## Comparison of crystals of two elements by calculated minimum direct gaps

For 10 crystals of two elements, the minimum direct gaps were calculated with revPBE using SIESTA 5.4.2, and the results are given in the table. The geometries used here had been obtained beforehand by relaxation with PBE. The mean atomic mass is not a result of the calculations but follows directly from the chemical formula.

| crystal | structure | mean atomic mass (u) | minimum direct gap (eV) |
|---|---|---|---|
| HfO2 | P2_1/c | 70.16 | 4.060 |
| La2O3 | P-3m1 | 65.16 | 4.076 |
| Ta2O5 | Cmmm | 63.13 | 2.720 |
| GaN | wurtzite | 41.87 | 1.853 |
| Ga2O3 | R-3c | 37.49 | 2.636 |
| TiO2 | C2/m | 26.62 | 2.899 |
| Al2O3 | R3m | 20.39 | 4.141 |
| Al2O3 | C2/m | 20.39 | 4.765 |
| Al2O3 | R-3c | 20.39 | 5.778 |
| SiO2 | P3_221 | 20.03 | 6.302 |

Crystals with a larger minimum direct gap tend to have a lower mean atomic mass. The tendency does not hold for HfO2 and GaN. With a minimum direct gap of 4.060 eV, HfO2 exceeds GaN (1.853 eV), but its mean atomic mass, 70.16 u, is higher than that of GaN, 41.87 u. A mean minimum direct gap of 4.895 eV is obtained for the 3 crystals that contain aluminium, and one of 3.507 eV for the rest.